### Crystals that contain oxygen: bulk modulus and transverse speed of sound

Calculated with SevenNet-0 in SevenNet, the bulk modulus and transverse speed of sound of 7 crystals that contain oxygen are collected in the table below. Unlike the other columns, the mean atomic mass comes from the formula rather than from the calculations.

```
crystal,bulk modulus (GPa),transverse speed of sound (km/s),mean atomic mass (u)
TaNbAg2O6 (C2),56.9,1.646,58.56
KNaSb2O6 (R3),38.3,2.476,40.16
LuYO3 (R32),147.8,2.967,62.37
Ba2NbFeO6 (Amm2),120.3,3.210,51.94
LuTa2AlO8 (Immm),178.9,3.270,57.65
Sr2TiPbO6 (P4/mmm),130.2,3.460,52.63
YAlO3 (R32),166.2,3.975,32.78
```

Where the bulk modulus is higher, the transverse speed of sound is usually higher too. An exception is TaNbAg2O6 against KNaSb2O6: TaNbAg2O6 has the higher bulk modulus of the two (56.9 GPa against 38.3 GPa), yet its transverse speed of sound of 1.646 km/s is lower than that of KNaSb2O6 (2.476 km/s). The transverse speed of sound ranges from 1.646 km/s for TaNbAg2O6 to 3.975 km/s for YAlO3.